# Calculated band gap and surface energy for films with (010) faces that contain oxygen

Calculations with PBEsol in the unnamed plane-wave code gave the band gap and surface energy for 7 films with (010) faces that contain oxygen, which are tabulated below.

\begin{tabular}{lrrrr}
\hline
crystal & crystal structure & film & band gap (eV) & surface energy (J/m²) \\
\hline
CrCo2Pd3O6(010) & C2/m & 8.5 Å & 0.000 & 1.553 \\
TiTa2NbO8(010) & Imm2 & 3.4 Å & 0.000 & 1.132 \\
Mg4ZnO5(010) & Immm & 8.4 Å & 2.787 & 0.960 \\
Ta2O5(010) & Pmmn & 19.5 Å & 1.011 & 0.748 \\
TiGeO4(010) & Cmmm & 6.4 Å & 1.821 & 0.746 \\
ScWO4(010) & Cmmm & 6.9 Å & 0.000 & 0.633 \\
Cs2CuAuO2(010) & C2/m & 5.8 Å & 0.917 & 0.188 \\
\hline
\end{tabular}

The values gave no indication of a clear link between the band gap and the surface energy.